This table gives calculated values of the defect formation energy and maximum shift of a host atom for 10 nitrogen vacancies in crystals that contain nitrogen. The calculations were carried out with PET-OMat-S in UPET 0.3.1.

```
crystal   crystal structure                                               defect  defect formation energy (eV)  max. shift of a host atom (Å)
Nb2N                  P-31m            N vacancy (site 1 of 2), cell of 26 atoms                          0.47                           0.02
GaAlN2                   Cm            N vacancy (site 4 of 6), cell of 35 atoms                          4.64                           0.05
HfTi2N3               P-3m1           N vacancy (next to 6 Ti), cell of 23 atoms                          2.84                           0.09
TiNbCN                  R3m                          N vacancy, cell of 27 atoms                          1.62                           0.09
SiGe5N8                 I-4           N vacancy (next to 3 Ge), cell of 27 atoms                          2.15                           0.12
AlIn5N6                P3m1            N vacancy (site 6 of 6), cell of 35 atoms                          1.74                           0.16
ScAlInN3               P3m1  N vacancy (next to 3 Al and 3 In), cell of 23 atoms                          2.20                           0.16
Sn3N4                  P31c            N vacancy (site 1 of 4), cell of 27 atoms                          1.42                           0.17
Sc4InN5                C2/m  N vacancy (next to 2 In and 4 Sc), cell of 29 atoms                          2.31                           0.19
Sc2InN3                C2/m  N vacancy (next to 2 In and 4 Sc), cell of 35 atoms                          2.43                           0.21
```

The maximum shift of a host atom ranges from 0.02 Å for the N vacancy in Nb2N to 0.21 Å for the N vacancy in Sc2InN3. In this table, the maximum shift of a host atom and the defect formation energy show no clear relation to each other. If the table is divided into the 4 crystals that contain indium and the others, the mean maximum shift of a host atom of the two groups is 0.18 Å and 0.09 Å respectively. The defects are neutral, and their energies refer to atoms exchanged with the pure elements.